**Crystals that contain phosphorus: minimum direct gaps**

The table lists minimum direct gaps for 12 crystals that contain phosphorus, calculated with HSE06 in VASP. The crystal structures were relaxed with PBEsol beforehand. Unlike the other columns, the mean atomic mass does not come from the calculations but from the formula.

```
crystal     structure  mean atomic mass (u)  minimum direct gap (eV)
AlGa7As6P2         R3                    64                    0.304
HgP2         P6_3/mmc                    88                    0.330
RbAu3PI          P3m1                   139                    1.075
Na2BiPO6          R-3                    38                    1.602
AlGa2In2P5        R3m                    55                    1.823
Ga3InP4           R3m                    56                    1.972
Al3Sb2P        Cmc2_1                    59                    2.109
Al2AsP          P-4m2                    40                    2.139
Ga3InP4         P-4m2                    56                    2.232
Al2InAsP2       I-4m2                    51                    2.535
Al3As2P          P3m1                    44                    3.019
BPO4              I-4                    18                    9.596
```

BPO4 has the largest minimum direct gap, at 9.596 eV. AlGa7As6P2 has the smallest, at 0.304 eV. A higher mean atomic mass mostly goes with a smaller minimum direct gap in this table. Ga3InP4 (P-4m2) and Na2BiPO6 do not follow this tendency. Ga3InP4 (P-4m2) has the higher mean atomic mass (56 u against 38 u), but its minimum direct gap is larger (2.232 eV against 1.602 eV).